# Reading a table of platinum-doped crystals: maximum atomic spin moment and density of states near the Fermi level

Consider the following 19 platinum-doped crystals. Their maximum atomic spin moment and density of states near the Fermi level were calculated using VASP at the PBEsol level, and the results are given in the table.

```
crystal	crystal structure	defect	max. spin moment of an atom (μB)	DOS within 0.4 eV of the Fermi level (states/eV per atom)
ZrFe2	cubic Laves	Pt-doped, cell of 24 atoms	1.732	1.01
Co	fcc	Pt-doped, cell of 27 atoms	1.671	1.13
NiS2	Pa-3	Pt-doped, cell of 24 atoms	0.056	0.70
Mn2Fe2Co	I4mm	Pt-doped, cell of 25 atoms	2.499	1.21
KFe2As2	I4/mmm	Pt-doped, cell of 25 atoms	1.656	0.72
NbCo6Mo	P-6m2	Pt-doped, cell of 24 atoms	0.320	0.93
FeNi	P4/mmm	Pt-doped, cell of 32 atoms	2.630	0.81
MnCo	CsCl type	Pt-doped, cell of 32 atoms	2.835	0.84
FeNi3	Cu3Au type	Pt-doped, cell of 32 atoms	2.852	0.90
MnNi	CsCl type	Pt-doped, cell of 32 atoms	3.450	0.79
Ti2NbAlCo8	Pmm2	Pt-doped, cell of 24 atoms	0.003	1.27
FeCo	CsCl type	Pt-doped, cell of 32 atoms	2.726	0.73
Fe2Co3Ni3	P-4m2	Pt-doped, cell of 32 atoms	2.719	0.88
FeCo4Ni4	I4/mmm	Pt-doped, cell of 27 atoms	2.587	1.11
MgCo2	P6_3/mmc	Pt-doped, cell of 36 atoms	1.319	1.12
FeNiCu	P3m1	Pt-doped, cell of 27 atoms	2.468	0.87
CrIr3	Cu3Au type	Pt-doped, cell of 32 atoms	1.736	0.76
CoNiSi2	Pmmm	Pt-doped, −3.6% biaxial strain in the (100) plane, cell of 32 atoms	0.271	0.51
FeCoNi	Imm2	Pt-doped, cell of 27 atoms	2.575	1.18
```

Setting the density of states near the Fermi level against the maximum atomic spin moment, we find no consistent pattern in these crystals. At one end of the range of densities of states near the Fermi level stands Pt-doped Ti2NbAlCo8, with 1.27 states/eV per atom. At the other end is Pt-doped CoNiSi2, with 0.51 states/eV per atom.